## Band gap, work function and mean nearest-neighbour distance across sheets that contain sulfur

Below are band gap, work function and mean nearest-neighbour distance of 17 sheets that contain sulfur. None of the values is measured. They were computed in the unnamed code with PBE+D3(BJ).

| crystal | form | band gap (eV) | work function (eV) | mean nearest-neighbour distance (Å) |
|---|---|---|---|---|
| Zr4Te6SeS | single layer | 0.00 | 4.88 | 2.7517 |
| Hf4Te6SeS | single layer | 0.00 | 4.73 | 2.7383 |
| Zr3SnS8 | 2 layers | 0.00 | 6.51 | 2.5678 |
| TiSnSe3S | 3 layers | 0.00 | 5.73 | 2.5393 |
| NbSnSe2S2 | 3 layers | 0.00 | 5.39 | 2.5274 |
| ZrHf2Nb2S10 | 2 layers | 0.00 | 5.70 | 2.5020 |
| GeSeS | 4 layers | 0.00 | 5.66 | 2.4722 |
| TaS2 | turned 180°, S over Ta | 0.00 | 5.94 | 2.4686 |
| NbW2Se2S4 | 2 layers | 0.00 | 5.61 | 2.4439 |
| TaWS4 | single layer | 0.00 | 5.81 | 2.4270 |
| VSnS4 | 2 layers | 0.00 | 5.97 | 2.3904 |
| ReMoS4 | 4 layers | 0.00 | 4.43 | 2.3854 |
| VWS4 | 2 layers | 0.00 | 5.87 | 2.3575 |
| VS2 | 3 layers | 0.00 | 5.52 | 2.3317 |
| MnS2 | parallel, S over S | 0.00 | 5.69 | 2.3203 |
| FeS | single layer | 0.00 | 4.79 | 2.1610 |
| TiPS3 | single layer | 0.00 | 4.24 | 2.1505 |

At the top of the mean nearest-neighbour distance range is Zr4Te6SeS, with 2.7517 Å. At the bottom is TiPS3, with 2.1505 Å. The work function and the mean nearest-neighbour distance show no clear relation in this table. Compare Hf4Te6SeS and FeS. Their work functions are 4.73 eV and 4.79 eV, nearly equal. Their mean nearest-neighbour distances are 2.7383 Å and 2.1610 Å, clearly apart.